This screening covered 8 crystals of space group R-3m. Their density, mean nearest-neighbour distance and band gap were computed with revTPSS in VASP and are collected in the table. The mean atomic mass depends only on the formula, so it is not a result of the calculations.

```json
[
  {"crystal": "NiO", "density (g/cm³)": 6.89, "mean atomic mass (u)": 37.35, "mean nearest-neighbour distance (Å)": 2.0798, "band gap (eV)": 1.3},
  {"crystal": "CdCN2", "density (g/cm³)": 4.70, "mean atomic mass (u)": 38.11, "mean nearest-neighbour distance (Å)": 1.5234, "band gap (eV)": 2.4},
  {"crystal": "CdSiN2", "density (g/cm³)": 4.52, "mean atomic mass (u)": 42.13, "mean nearest-neighbour distance (Å)": 1.8045, "band gap (eV)": 0.0},
  {"crystal": "CdGeN2", "density (g/cm³)": 5.42, "mean atomic mass (u)": 53.26, "mean nearest-neighbour distance (Å)": 1.8789, "band gap (eV)": 0.0},
  {"crystal": "ZrHfO4", "density (g/cm³)": 8.48, "mean atomic mass (u)": 55.62, "mean nearest-neighbour distance (Å)": 2.1890, "band gap (eV)": 3.5},
  {"crystal": "NiRu", "density (g/cm³)": 11.05, "mean atomic mass (u)": 79.88, "mean nearest-neighbour distance (Å)": 2.5565, "band gap (eV)": 0.0},
  {"crystal": "AgBiO2", "density (g/cm³)": 7.88, "mean atomic mass (u)": 87.21, "mean nearest-neighbour distance (Å)": 2.1469, "band gap (eV)": 0.9},
  {"crystal": "Sb", "density (g/cm³)": 6.69, "mean atomic mass (u)": 121.76, "mean nearest-neighbour distance (Å)": 2.9273, "band gap (eV)": 0.0}
]
```

- Sb has the largest mean nearest-neighbour distance in the set, at 2.9273 Å, while the smallest mean nearest-neighbour distance belongs to CdCN2, at 1.5234 Å.
- There is a general trend for the mean atomic mass and the mean nearest-neighbour distance to rise together, although it does not hold for every crystal.
- The trend has exceptions. CdSiN2 has a higher mean atomic mass than NiO (42.13 u against 37.35 u), yet its mean nearest-neighbour distance, 1.8045 Å, is smaller than that of NiO, 2.0798 Å.
- The mean nearest-neighbour distance climbs without a break along CdCN2 1.5234 Å, CdSiN2 1.8045 Å, CdGeN2 1.8789 Å, where one element is replaced by the one below it in the periodic table.